Band gaps across crystals of space group Cm

Calculations with WC in Quantum ESPRESSO supplied the band gaps for the 9 crystals of space group Cm listed here. Before these calculations, the structures were relaxed with a different method, PBE. No calculation was needed for the mean atomic mass, which is fixed by the composition of each crystal.

```
crystal     mean atomic mass (u)  band gap (eV)
Y2SiGeO7                    35.5            4.3
LuAlGaInO6                  48.2            2.2
LuGa2InO6                   52.5            1.8
K2Pt4Se3S3                  99.3            1.0
Hf2WMoO10                   56.9            0.6
GaInN2                      53.1            0.3
ZrHfN2                      74.4            0.0
In4SbAsP2                   89.7            0.0
Ga4SbAsP2                   67.2            0.0
```

Separating out the 4 crystals that contain oxygen gives an average band gap of 2.2 eV for this group and 0.3 eV for all others. A higher mean atomic mass usually goes along with a smaller band gap, although the pattern is not strict. The trend fails for K2Pt4Se3S3 against Ga4SbAsP2: K2Pt4Se3S3 leads in mean atomic mass (99.3 u against 67.2 u), but its band gap is larger (1.0 eV against 0.0 eV).